For 7 single layers, the effective hole mass and band gap were calculated in GPAW at the PBE level and are listed below.

```json
[
  {"crystal": "LiBiBr4", "hole mass (mₑ)": 1.20, "band gap (eV)": 2.487},
  {"crystal": "AuCl", "hole mass (mₑ)": 0.57, "band gap (eV)": 2.242},
  {"crystal": "AuI", "hole mass (mₑ)": 0.44, "band gap (eV)": 2.154},
  {"crystal": "AuBr", "hole mass (mₑ)": 0.55, "band gap (eV)": 2.081},
  {"crystal": "CuAuBr2O4", "hole mass (mₑ)": 0.85, "band gap (eV)": 0.743},
  {"crystal": "GeSn2Se3S3", "hole mass (mₑ)": 0.35, "band gap (eV)": 0.699},
  {"crystal": "Zr2PtSe3S3", "hole mass (mₑ)": 0.30, "band gap (eV)": 0.663}
]
```

Band gap and effective hole mass tend to rise together here, with some exceptions. One exception: AuI has the larger band gap (2.154 eV against 0.743 eV for CuAuBr2O4), yet its effective hole mass (0.44 mₑ) is smaller than that of CuAuBr2O4 (0.85 mₑ).